### Calculated volume per atom and density for crystals of space group I4/mmm

Here are 9 crystals of space group I4/mmm with their volume per atom and density. The values come from PBE calculations run in the unnamed plane-wave code. The mean atomic mass is simply taken from each formula and isn't part of the calculated results.

| crystal | volume per atom (Å³) | density (g/cm³) | mean atomic mass (u) |
|---|---|---|---|
| SrZr2O3 | 18.7 | 4.7 | 53.01 |
| Pt | 15.9 | 20.4 | 195.08 |
| W5C | 14.5 | 17.7 | 155.20 |
| ReP2 | 22.6 | 6.1 | 82.72 |
| Sc | 25.0 | 3.0 | 44.96 |
| LiY3 | 29.8 | 3.8 | 68.41 |
| ZnAu2 | 16.8 | 15.2 | 153.11 |
| V | 13.5 | 6.3 | 50.94 |
| Li2Sc | 20.4 | 1.6 | 19.61 |

LiY3 has the largest volume per atom in the table at 29.8 Å³, and V the smallest at 13.5 Å³. Crystals with a higher density mostly have a smaller volume per atom, though not in every case. This does not hold for Pt and V, though: the density of Pt is higher (20.4 g/cm³ compared with 6.3 g/cm³), yet its volume per atom is larger than that of V (15.9 Å³ compared with 13.5 Å³). Density is mean atomic mass over volume per atom. For Pt the volume per atom is larger than for V, but the mean atomic mass is higher too, 195.08 u against 50.94 u, and by enough to make Pt the denser of the two. A further exception: LiY3 has a higher density than Li2Sc (3.8 g/cm³ and 1.6 g/cm³), and still its volume per atom of 29.8 Å³ is larger than the 20.4 Å³ of Li2Sc. The atoms of LiY3 are heavier on average than those of Li2Sc (68.41 u against 19.61 u). That alone makes LiY3 the denser crystal, even though its volume per atom is larger, because density is mean atomic mass over volume per atom.